**Computed density and volume per atom for a set of crystals of 5 elements**

For 7 crystals of 5 elements, the density and volume per atom were calculated with CHGNet 0.3.0, using the chgnet package. The results are gathered in the table below. Unlike the other columns, the mean atomic mass does not come from the calculations but from the formula of each crystal.

\begin{tabular}{lrrrr}
\hline
crystal & structure & density (g/cm³) & mean atomic mass (u) & volume per atom (Å³) \\
\hline
Ba2Ti2Co2As4O & I4/mmm & 6.0 & 73 & 20.2 \\
Ba2Fe2H2Se2O & I4/mmm & 5.4 & 62 & 19.4 \\
NaLaTaRuO6 & F-43m & 7.1 & 54 & 12.7 \\
Y2Sc2AlIn3N8 & P2 & 6.1 & 47 & 12.8 \\
CsK2ScV2O8 & P-3m1 & 3.4 & 35 & 17.0 \\
Li4MnFe3As4O16 & Pm & 4.0 & 29 & 11.8 \\
Li4Mn3FeAs4O16 & Pm & 4.0 & 29 & 12.0 \\
\hline
\end{tabular}

Crystals with a higher mean atomic mass tend to have a larger volume per atom as well. The tendency is not without exceptions. Compare NaLaTaRuO6 with CsK2ScV2O8: the mean atomic mass of NaLaTaRuO6, 54 u, is higher than the 35 u of CsK2ScV2O8, and yet the volume per atom of NaLaTaRuO6, 12.7 Å³, is smaller than that of CsK2ScV2O8, 17.0 Å³. Whether all of these crystals can be made is a question that calculations of this kind leave open, and some of them exist only on paper.